**Outward shift of the neighbours, defect formation energy and maximum shift of a host atom for a set of point defects in crystals that contain sulfur**

The table below lists the outward shift of the neighbours, defect formation energy and maximum shift of a host atom of 8 point defects in crystals that contain sulfur. All values were calculated with PBEsol in Quantum ESPRESSO.

\begin{tabular}{lrrrrr}
\hline
crystal & crystal structure & defect & mean outward shift of neighbours (Å) & defect formation energy (eV) & max. shift of a host atom (Å) \\
\hline
Hg2SeS & P-4m2 & Hg-on-S antisite, cell of 32 atoms & 0.3 & 1.8 & 0.31 \\
LiZnPS4 & I-4 & Zn-on-P antisite, cell of 35 atoms & 0.2 & 3.6 & 0.28 \\
Pb4TeSe2S & C2/m & Te-on-S antisite, cell of 32 atoms & 0.2 & 0.4 & 0.17 \\
CuBS2 & I-42d & Cu vacancy, cell of 31 atoms & -0.1 & 0.6 & 0.11 \\
Al2S3 & R-3c & S vacancy, cell of 29 atoms & -0.2 & 2.0 & 0.54 \\
Cd2HgS3 & P3m1 & S vacancy (site 2 of 6), cell of 35 atoms & -0.3 & 1.6 & 0.78 \\
Zn2TeS & P3m1 & Te vacancy (site 3 of 3), cell of 35 atoms & -0.4 & 2.4 & 0.67 \\
LiHS & Pmc2\_1 & S vacancy (site 2 of 2), cell of 23 atoms & -1.6 & 2.3 & 1.58 \\
\hline
\end{tabular}

There is a general tendency for a larger outward shift of the neighbours to go with a smaller maximum shift of a host atom. Do not expect it to hold for every pair. A case that breaks the pattern is the Hg-on-S antisite in Hg2SeS. Its outward shift of the neighbours of 0.3 Å is larger than the -0.1 Å of the Cu vacancy in CuBS2, and yet its maximum shift of a host atom, at 0.31 Å, is larger than the 0.11 Å of the Cu vacancy in CuBS2. At 1.58 Å, the S vacancy in LiHS tops the table in maximum shift of a host atom, while the Cu vacancy in CuBS2 sits at the bottom with 0.11 Å. For the defect energies, the defects are neutral and the reference for exchanged atoms is the pure elements.